**Table of mean nearest-neighbour distance and formation energy for crystals of two elements**

The table lists the mean nearest-neighbour distance and formation energy of 14 crystals of two elements, calculated with SevenNet-l3i5 in SevenNet. The mean atomic mass follows directly from the formula of each crystal and is not a calculated result.

```
crystal   structure  mean atomic mass (u)  mean nearest-neighbour distance (Å)  formation energy (eV/atom)
Sc2O3          R-3c                    28                               2.0785                       −3.52
SiO2         P6_522                    20                               1.6164                       −2.79
SbO2           C2/c                    51                               2.0233                       −1.37
MoN        P6_3/mmc                    55                               2.1743                       −0.42
TiSb2        I4/mcm                    97                               2.9053                       −0.41
MoAs           Pnma                    85                               2.5492                       −0.27
SiC          P6_3mc                    20                               1.8941                       −0.27
LiIr        WC type                   100                               2.6714                       −0.26
Pt3Pb    Cu3Au type                   198                               2.9236                       −0.10
NaZn13        Fm-3c                    62                               2.6355                       −0.06
Si5Ge11          Pm                    59                               2.4282                        0.02
Co4Ir          C2/m                    86                               2.4949                        0.05
PdPt2      P6_3/mmc                   166                               2.6397                        0.10
Zn3Bi2        Pn-3m                   123                               2.8626                        0.19
```

A larger mean nearest-neighbour distance mostly goes with a higher mean atomic mass. An exception is seen for TiSb2 and PdPt2: TiSb2 has the larger mean nearest-neighbour distance of the two (2.9053 Å against 2.6397 Å), yet its mean atomic mass is lower (97 u against 166 u). Of the crystals listed, Pt3Pb has the largest mean nearest-neighbour distance, at 2.9236 Å, and SiO2 the smallest, at 1.6164 Å.